### Table of elastic constant C13, elastic constant C12 and Young's modulus for crystals that contain selenium

In UPET 0.3.1, we ran PET-MAD-S 1.6 calculations on 8 crystals that contain selenium. The table holds the resulting elastic constant C13, elastic constant C12 and Young's modulus.

| crystal | structure | C13 (GPa) | C12 (GPa) | Young's modulus (GPa) |
|---|---|---|---|---|
| Cd8Te4Se3S | P3m1 | 30.39 | 34.99 | 35 |
| MgZnSnSe4 | I-4 | 27.90 | 19.70 | 45 |
| Zn3Cd2SeS4 | I-4m2 | 56.02 | 33.69 | 62 |
| MgCdSe2 | P-4m2 | 41.49 | 27.50 | 46 |
| MgPb3Se4 | R-3m | 40.17 | 34.20 | 63 |
| Mg3ZnTe3Se | R3m | 25.17 | 29.32 | 40 |
| ThGeSe | I4/mmm | 58.74 | 59.88 | 137 |
| Ag3Bi2AsSe6 | P-3m1 | 47.20 | 47.14 | 54 |

- Crystals with a higher elastic constant C13 tend to have a higher Young's modulus as well.
- Ag3Bi2AsSe6 and MgPb3Se4 go against this tendency. The elastic constant C13 is 47.20 GPa for Ag3Bi2AsSe6 and 40.17 GPa for MgPb3Se4, so it is higher for Ag3Bi2AsSe6, but the Young's modulus of Ag3Bi2AsSe6 is lower: 54 GPa compared with 63 GPa.
- With 137 GPa, the Young's modulus of ThGeSe is the highest in this table. The Young's modulus of Cd8Te4Se3S, 35 GPa, is the lowest.

Whether all of these crystals can be made is not something these calculations can show. Some exist only as computed structures.